For 10 crystals that contain tellurium, the minimum direct gaps were calculated with HISS, using the unnamed code. The results are given in the following table. Before these calculations, the structures were relaxed with r2SCAN, which is not the method used here. The column for mean atomic mass is obtained from the formula of each crystal and not from the calculations.

| crystal | structure | minimum direct gap (eV) | mean atomic mass (u) |
|---|---|---|---|
| InTe | I4/mcm | 0.48 | 121.21 |
| MgSnPb2Te4 | P2/m | 0.81 | 133.48 |
| BaNa2SiTe4 | I-42m | 2.02 | 90.22 |
| MgPb2Te2Se | I4/mmm | 1.66 | 128.81 |
| Zn3Te2Se | Imm2 | 2.46 | 88.39 |
| Cd3Te2Se | Imm2 | 1.71 | 111.90 |
| Zn4Te3Se | P-4m2 | 2.46 | 90.41 |
| ZnPb2Te2Se | I4/mmm | 1.31 | 135.66 |
| PbTe | NiAs type | 0.61 | 167.40 |
| CdPb2Te2Se | I4/mmm | 1.58 | 143.50 |

The mean minimum direct gap is 1.86 eV among the 6 crystals that contain selenium and 0.98 eV among the remainder. In general, the minimum direct gap is smaller where the mean atomic mass is higher. An exception is found in CdPb2Te2Se and InTe: the mean atomic mass of CdPb2Te2Se is higher (143.50 u against 121.21 u), but its minimum direct gap of 1.58 eV is larger than the 0.48 eV of InTe.